# Calculated volume per atom, bulk modulus, elastic constant C33 and elastic constant C44 of crystals of space group P3m1

For 9 crystals of space group P3m1, the volume per atom, bulk modulus, elastic constant C33 and elastic constant C44 below were calculated with SevenNet-0+D3(BJ) in SevenNet 0.13.0.

| crystal | volume per atom (Å³) | bulk modulus (GPa) | C33 (GPa) | C44 (GPa) |
|---|---|---|---|---|
| YScGaN3 | 11.75 | 207.34 | 349.08 | 92 |
| MgZn2CdO4 | 13.13 | 119.34 | 191.12 | 23 |
| GaInN2 | 13.58 | 152.65 | 291.38 | 55 |
| TiSnS4 | 20.54 | 37.99 | 36.34 | 6 |
| Ga8Se7S | 24.38 | 26.04 | 32.94 | 7 |
| Ga6In2Se5S3 | 24.84 | 30.76 | 40.41 | 7 |
| ZnBeCdTe3 | 27.89 | 46.70 | 81.21 | 10 |
| CdHgTeS | 30.24 | 43.40 | 63.16 | 4 |
| MgHgTe2 | 34.09 | 39.90 | 56.51 | 8 |

Of these, YScGaN3 has the highest elastic constant C33 (349.08 GPa) and Ga8Se7S the lowest elastic constant C33 (32.94 GPa). As a tendency, the bulk modulus is higher where the elastic constant C33 is higher. An exception: Ga6In2Se5S3 has a higher elastic constant C33 than TiSnS4 (40.41 GPa against 36.34 GPa), and still its bulk modulus of 30.76 GPa is lower than that of TiSnS4, 37.99 GPa. Split the table: 4 crystals contain sulfur, with a mean elastic constant C33 of 43.21 GPa. The others average 193.86 GPa.